## Table of maximum atomic spin moment and volume per atom for crystals that contain nickel

The table covers 9 crystals that contain nickel. Each row gives the maximum atomic spin moment and volume per atom as calculated with PBE+U in VASP.

```
crystal       structure  max. spin moment of an atom (μB)  volume per atom (Å³)
Cd3CoNiO6          R-3c                               1.4                  12.6
Li2Ni3TeO8         R-3m                               1.5                  10.7
Cs6Ni2O5           C2/m                               1.6                  26.1
VNiO3F           P2_1/m                               1.8                  10.8
Rb2Ta4Ni2O13       C2/m                               1.8                  14.4
YNiBO4             Pnma                               1.8                  11.6
K4CaNi3F12         Cmmm                               1.9                  14.5
Li4CrNi3O8         R-3m                               2.2                   8.8
Ca2CrNiO5          Ima2                               2.3                  12.8
```

I could not find a consistent link between the maximum atomic spin moment and the volume per atom in these data. Cd3CoNiO6 sits at the low end with a maximum atomic spin moment of 1.4 μB, and Ca2CrNiO5 at the high end with 2.3 μB.